Results for crystals that contain magnesium, minimum optical phonon frequency, mean nearest-neighbour distance and minimum direct gap

Calculated minimum optical phonon frequency, mean nearest-neighbour distance and minimum direct gap are given for 9 crystals that contain magnesium. The calculations were done with PBE+D3(BJ) in SIESTA 5.4.2.

```
crystal     structure  min. optical phonon at Γ (cm⁻¹)  mean nearest-neighbour distance (Å)  minimum direct gap (eV)
Mg2HgTe2Se       P3m1                            14.37                                2.701                     0.62
MgZn2HgSe4       Pmm2                            19.52                                2.495                     0.97
CaMgAsI          Pmm2                            33.45                                2.727                     1.45
Mg3GeO4          Cmmm                            67.41                                2.151                     2.26
Mg2SbCl           R3m                            88.22                                2.683                     0.69
K2MgH2F2       I4/mmm                           110.70                                2.206                     4.88
NaMgAs         P4/nmm                           119.45                                2.763                     1.15
MgCl2            R-3m                           161.85                                2.521                     5.58
MgGeN2           R-3m                           223.89                                2.100                     2.57
```

On the whole, the minimum optical phonon frequency is higher in crystals whose minimum direct gap is larger. The trend is not without exceptions. CaMgAsI is an exception. Its minimum direct gap is larger than that of Mg2SbCl (1.45 eV against 0.69 eV). Yet its minimum optical phonon frequency, 33.45 cm⁻¹, is lower than that of Mg2SbCl, 88.22 cm⁻¹. The minimum optical phonon frequency ranges from 14.37 cm⁻¹ for Mg2HgTe2Se to 223.89 cm⁻¹ for MgGeN2.